For 18 crystals of space group P-3m1, the volume per atom and band gap were calculated with r2SCAN+D3(BJ), using VASP 6.6.1. The results are given in the table below.

\begin{tabular}{lrr}
\hline
crystal & volume per atom (Å³) & band gap (eV) \\
\hline
BiS & 27.556 & 0.000 \\
PtSb2 & 23.221 & 0.000 \\
BaMg2As2 & 26.463 & 1.422 \\
La2SeO2 & 20.512 & 2.784 \\
In2Se2S & 24.844 & 0.511 \\
SbS & 25.518 & 0.000 \\
AlP2N3 & 11.999 & 0.000 \\
Ga2Se3 & 22.052 & 0.000 \\
Hf2SeS3 & 22.982 & 1.071 \\
Sb2Te & 31.648 & 0.000 \\
Hf3TiSe8 & 24.289 & 0.371 \\
Pd3P2S8 & 22.694 & 1.687 \\
In2Se3 & 25.880 & 0.292 \\
PbP & 23.757 & 0.000 \\
Sb2Te3 & 33.317 & 0.376 \\
AsS & 20.787 & 0.206 \\
HfSnS4 & 22.565 & 1.397 \\
Pt2Se3S & 20.493 & 0.000 \\
\hline
\end{tabular}

In this table, the volume per atom and the band gap show no clear relation to each other. The volume per atom ranges from 11.999 Å³ for AlP2N3 to 33.317 Å³ for Sb2Te3.